For this exercise, 18 crystals of space group Cm that contain antimony were calculated with PET-OMat-S+D3(BJ) in UPET, and the table gives their mean nearest-neighbour distance and density. The mean atomic mass is not a result of the calculations. It follows directly from the chemical formula.

| crystal | mean nearest-neighbour distance (Å) | density (g/cm³) | mean atomic mass (u) |
|---|---|---|---|
| Bi3SbTe6 | 3.067 | 7.532 | 151 |
| TaNb2Sb3 | 2.775 | 9.747 | 122 |
| BiSbTeSeS | 2.809 | 6.615 | 114 |
| Bi2Sb2TeSe3S2 | 2.786 | 6.591 | 109 |
| AlIn3Sb4 | 2.748 | 5.331 | 107 |
| Ga4BiSb3 | 2.666 | 5.976 | 107 |
| BiSb3Te3S3 | 2.849 | 6.239 | 105 |
| Sb4TeSe5 | 2.850 | 6.119 | 101 |
| ScSbTe2Se | 2.877 | 6.258 | 100 |
| AlIn4Sb3As2 | 2.635 | 5.351 | 100 |
| AlGaInSb3 | 2.688 | 5.164 | 96 |
| GeSnSb4Se8 | 2.781 | 5.940 | 94 |
| AlGa5Sb6 | 2.654 | 5.306 | 92 |
| AlGaIn2Sb2As2 | 2.565 | 5.226 | 90 |
| Al2In4SbAs5 | 2.561 | 5.086 | 84 |
| MgZn2Al3Sb3Te3 | 2.651 | 4.629 | 82 |
| GaSb2AsP2 | 2.482 | 4.660 | 75 |
| Al2GaInSb2P2 | 2.495 | 4.419 | 68 |

On the whole, a higher density goes with a larger mean nearest-neighbour distance in this table. Check TaNb2Sb3 and Sb4TeSe5 for yourself. TaNb2Sb3 has the higher density (9.747 g/cm³, against 6.119 g/cm³ for Sb4TeSe5), yet its mean nearest-neighbour distance (2.775 Å) is smaller than that of Sb4TeSe5 (2.850 Å). The largest mean nearest-neighbour distance in the table is that of Bi3SbTe6, at 3.067 Å. At the other end stands GaSb2AsP2, with 2.482 Å.